Films that contain aluminium: minimum direct gap and electron affinity

Here we compare 6 films that contain aluminium by their minimum direct gap and electron affinity. All values come from calculations with vdW-DF-cx in VASP. Before these calculations, the crystal structures were relaxed with PBE.

```
crystal            crystal structure    film  minimum direct gap (eV)  electron affinity (eV)
AlPO4(001)                      P2_1  13.5 Å                    4.485                   3.418
AlIn2P3(11-20)                  P3m1   8.2 Å                    1.521                   4.067
AlGaTlP3(010)                   Imm2   8.0 Å                    1.088                   4.172
AlGa2As3(010)                   Imm2  18.3 Å                    0.973                   4.246
AlGa2Sb2As(11-20)               P3m1   8.6 Å                    0.838                   4.059
Al5As2P3(100)                   Imm2   5.9 Å                    0.544                   5.193
```

The electron affinity and the minimum direct gap tend to move in opposite directions: a larger electron affinity usually comes with a smaller minimum direct gap. The tendency does not hold for AlGaTlP3(010) and AlGa2Sb2As(11-20). Although AlGaTlP3(010) has a larger electron affinity (4.172 eV against 4.059 eV), its minimum direct gap is larger than that of AlGa2Sb2As(11-20) (1.088 eV against 0.838 eV). The electron affinity ranges from 3.418 eV for AlPO4(001) to 5.193 eV for Al5As2P3(100). Crystals that contain arsenic, 3 in this table, reach a mean electron affinity of 4.499 eV, while the others average 3.886 eV.